### The outward shift of the neighbours and gap between filled and empty levels of point defects in crystals that contain sulfur

The table lists the outward shift of the neighbours and gap between filled and empty levels of 14 point defects in crystals that contain sulfur, all calculated with PBEsol in the unnamed code.

```
crystal       crystal structure                                                      defect  mean outward shift of neighbours (Å)  gap between filled and empty levels (eV)
Cd5HgSe5S                    R3                  Se vacancy (site 3 of 3), cell of 23 atoms                                -0.333                                      0.60
Mg3Cd3Te2S4                  Pm         S vacancy (next to 3 Cd and 1 Mg), cell of 23 atoms                                -0.155                                      0.70
NaCrS2                     R-3m                                Cr vacancy, cell of 27 atoms                                 0.200                                      0.00
Cd2SeS                    P-4m2                          S-on-Se antisite, cell of 32 atoms                                -0.086                                      0.71
MgPb5Se4S2                  P-1  Se-on-Pb antisite (next to 2 S and 4 Se), cell of 36 atoms                                -0.005                                      0.42
Ga2Ag2Te3S                   C2                                Ag vacancy, cell of 31 atoms                                -0.200                                      0.00
Mg2Zn2SiGeS8               C2/m   S vacancy (next to 1 Mg, 1 Si and 2 Zn), cell of 27 atoms                                 0.660                                      0.00
BaZrS3                     Pnma                                Zr vacancy, cell of 39 atoms                                -0.292                                      0.74
Pt3Se4S2                   C2/m                                Se vacancy, cell of 26 atoms                                 0.017                                      0.00
ZnCd3S4                   P-43m                                 S vacancy, cell of 31 atoms                                -0.257                                      1.86
Na4SeSO8                   F222                   O vacancy (4-fold site), cell of 27 atoms                                -0.235                                      3.76
SnPb5Se2S4                   Cm                  Pb vacancy (site 2 of 5), cell of 35 atoms                                 0.061                                      0.00
KAuS                       Cmcm                                 S vacancy, cell of 23 atoms                                -0.188                                      2.07
Sn3Te2S                   P-3m1                                Te vacancy, cell of 23 atoms                                -0.135                                      0.00
```

At the top of the range in outward shift of the neighbours stands the S vacancy in Mg2Zn2SiGeS8 with 0.660 Å. At the bottom stands the Se vacancy in Cd5HgSe5S with -0.333 Å. The gap between filled and empty levels and the outward shift of the neighbours mostly move in opposite directions in this table.

Compare the S vacancy in KAuS with the Se vacancy in Cd5HgSe5S: the gap between filled and empty levels of the S vacancy in KAuS, 2.07 eV, exceeds that of the Se vacancy in Cd5HgSe5S, 0.60 eV, yet the outward shift of the neighbours of the S vacancy in KAuS, -0.188 Å, is larger than the -0.333 Å of the Se vacancy in Cd5HgSe5S. The comparison of the S-on-Se antisite in Cd2SeS with the Ag vacancy in Ga2Ag2Te3S gives a further counterexample. Here the S-on-Se antisite in Cd2SeS has the larger gap between filled and empty levels (0.71 eV against 0.00 eV), and its outward shift of the neighbours nonetheless is larger (-0.086 Å against -0.200 Å). Averaged over the 3 crystals that contain magnesium, the outward shift of the neighbours comes to 0.167 Å, compared with -0.132 Å for the rest.